### Shear modulus and volume per atom in crystals that contain magnesium

With PW91 in SIESTA 5.4.2, we calculate the shear modulus and volume per atom of 17 crystals that contain magnesium and list them below.

| crystal | shear modulus (GPa) | volume per atom (Å³) |
|---|---|---|
| MgO (rock salt) | 119.4 | 9.788 |
| Mg2ZnCdO4 (P4mm) | 69.7 | 11.014 |
| MgW2 (cubic Laves) | 66.9 | 18.364 |
| MgGeN2 (R3m) | 64.6 | 12.596 |
| MgZn2N2 (P-3m1) | 58.2 | 11.231 |
| MgZnIn4O8 (F-43m) | 56.1 | 13.430 |
| MgO (P6_3/mmc) | 55.0 | 11.593 |
| MgO (zinc blende) | 42.5 | 12.413 |
| MgO (Pm-3n) | 31.1 | 15.183 |
| Mg3P2 (P-3m1) | 27.8 | 20.106 |
| MgO (wurtzite) | 24.5 | 12.339 |
| Li2MgPb (P6_3/mmc) | 20.2 | 23.418 |
| LiMg (CsCl type) | 20.1 | 20.268 |
| KMgAs (P4/nmm) | 18.4 | 27.599 |
| Mg2SeS (R3m) | 17.5 | 25.453 |
| MgTe (zinc blende) | 13.0 | 34.878 |
| KMgBi (P4/nmm) | 13.0 | 34.518 |

If we take the 7 crystals that contain oxygen, their shear modulus averages 56.9 GPa. The rest average 32.0 GPa. The volume per atom and the shear modulus mostly move in opposite directions in this table. The tendency fails for MgW2 against MgO (wurtzite): the volume per atom of MgW2 is larger (18.364 Å³ versus 12.339 Å³), and still its shear modulus is higher (66.9 GPa versus 24.5 GPa). We expect PW91 to give slightly larger volumes than measurement, and hence slightly lower densities.